### Calculated elastic constant C12, Debye temperature, density of states near the Fermi level and longitudinal speed of sound of crystals that contain rhodium

The elastic constant C12, Debye temperature, density of states near the Fermi level and longitudinal speed of sound of 11 crystals that contain rhodium were computed with PBEsol. VASP 6.6.1 was used for all runs, and the table shows the results.

```
crystal,structure,C12 (GPa),elastic Debye temperature (K),DOS within 0.2 eV of the Fermi level (states/eV per atom),longitudinal speed of sound (km/s)
Al4CoRh2Ru,P4mm,133.75,561.2,0.3,6.92
RhRu3,P-6m2,207.47,538.2,0.8,6.81
NbRh3,Cu3Au type,202.60,512.8,0.6,6.56
ScRh3B,Pm-3m,110.85,486.6,0.6,6.37
Rh2P,antifluorite,120.69,443.0,0.3,6.34
YRh3B,Pm-3m,112.22,437.8,0.7,5.92
TaAlRhRu,P4mm,151.65,385.7,0.6,5.50
LaRh3B,Pm-3m,116.31,360.6,0.7,5.29
GaRh,CsCl type,182.48,344.4,0.4,5.28
AuRh3,Cu3Au type,212.61,355.8,2.0,5.15
LuMnRh2,Heusler,124.28,299.9,0.5,4.53
```

As a tendency, the Debye temperature is higher in crystals whose longitudinal speed of sound is higher. An exception to the trend: GaRh has a higher longitudinal speed of sound than AuRh3 (5.28 km/s against 5.15 km/s), but a lower Debye temperature (344.4 K against 355.8 K). Only one element differs along ScRh3B 486.6 K, YRh3B 437.8 K, LaRh3B 360.6 K, each time one row further down the group. Each step lowers the Debye temperature.